Films with (100) faces: surface energy and mean nearest-neighbour distance

The table lists the surface energy and mean nearest-neighbour distance of 12 films with (100) faces, all calculated with PET-OMAD-S in UPET 0.3.1.

```
crystal         crystal structure    film  surface energy (J/m²)  mean nearest-neighbour distance (Å)
Rb5Sr2Bi3(100)             I4/mmm   8.8 Å                   0.28                                3.564
ZrHfN2(100)                  Pmmn   4.7 Å                   2.55                                2.086
ZnSb2O6(100)             P4_2/mnm   7.0 Å                   1.16                                1.962
Nb8In(100)                 I4/mmm  14.7 Å                   2.49                                2.768
Ta4NbC5(100)                 C2/m   9.1 Å                   3.69                                2.101
CoNiB2(100)                  C2/m  10.8 Å                   2.40                                1.927
Ag2GeO3(100)                 Pmmn   6.1 Å                   0.60                                1.874
Pt3Ge2(100)                  Cmcm   7.1 Å                   1.21                                2.471
Cu2IN(100)                     C2   4.7 Å                   0.50                                1.919
Ta8W(100)                  I4/mmm   9.8 Å                   2.70                                2.734
ZrTaN(100)                 P4/nmm   6.2 Å                   2.24                                2.104
MgAg3(100)                 I4/mmm   8.2 Å                   1.13                                2.832
```

Of the crystals in the table, Rb5Sr2Bi3(100) had the largest mean nearest-neighbour distance, at 3.564 Å, and Ag2GeO3(100) the smallest, at 1.874 Å. In this set of crystals, the surface energy gave no clear indication of the mean nearest-neighbour distance.